# Computed values for crystals of space group P-3m1: mean nearest-neighbour distance and Fermi velocity

Below, the mean nearest-neighbour distance and Fermi velocity of 10 crystals of space group P-3m1 are shown. These values were obtained from PBEsol calculations in Quantum ESPRESSO.

| crystal | mean nearest-neighbour distance (Å) | mean Fermi velocity (×10⁵ m/s) |
|---|---|---|
| Pd2Pt | 2.7401 | 3.1 |
| VMoN2 | 2.0781 | 5.0 |
| CuAuO2 | 2.1304 | 2.2 |
| NbMo2 | 2.7363 | 7.6 |
| NbMnP2 | 2.3612 | 3.2 |
| NiPd | 2.4989 | 2.1 |
| ZrVN2 | 2.1354 | 3.2 |
| MnCoTe2 | 2.6378 | 3.1 |
| CoNiSe2 | 2.4248 | 3.3 |
| Cu2Pt | 2.5335 | 8.1 |

The mean nearest-neighbour distance and the Fermi velocity are not related in any clear way here.